### Band gap, electron affinity and ionisation energy of films with (001) faces

Listed here are 12 films with (001) faces, each with its band gap, electron affinity and ionisation energy as calculated in VASP 6.6.1 at the revTPSS level. These calculations start from structures that had already been relaxed with PBEsol.

| crystal | crystal structure | film | band gap (eV) | electron affinity (eV) | ionisation energy (eV) |
|---|---|---|---|---|---|
| LiCl(001) | rock salt | 12.7 Å | 6.23 | 0.9 | 7.11 |
| GeO2(001) | rutile | 7.2 Å | 0.78 | 6.3 | 7.05 |
| NaClO3(001) | P2_1/m | 6.2 Å | 5.69 | 1.1 | 6.78 |
| SnO2(001) | rutile | 8.0 Å | 0.72 | 5.7 | 6.42 |
| ZrHfO4(001) | P2_1/c | 8.0 Å | 3.61 | 2.7 | 6.34 |
| LiAlO2(001) | P4_12_12 | 7.8 Å | 3.96 | 2.3 | 6.30 |
| KF(001) | rock salt | 21.2 Å | 5.49 | 0.5 | 6.03 |
| SnS2(001) | Fd-3m | 10.4 Å | 1.05 | 4.9 | 6.00 |
| MgO(001) | – | 8 Å, Mg at the surface | 3.80 | 1.4 | 5.20 |
| HfO2(001) | rutile | 4.8 Å | 2.79 | 1.9 | 4.68 |
| Ba2ZnO3(001) | C2/c | 6.2 Å | 2.39 | 1.6 | 4.00 |
| Na3AlP2(001) | Ibam | 4.5 Å | 0.93 | 1.9 | 2.81 |

Crystals with a larger band gap mostly have a smaller electron affinity, although the trend is not strict. The tendency does not hold for LiAlO2(001) and Ba2ZnO3(001). Although the band gap of LiAlO2(001) is larger (3.96 eV against 2.39 eV), its electron affinity is larger than that of Ba2ZnO3(001) (2.3 eV against 1.6 eV). The largest band gap in the table belongs to LiCl(001) (6.23 eV), and the smallest to SnO2(001) (0.72 eV).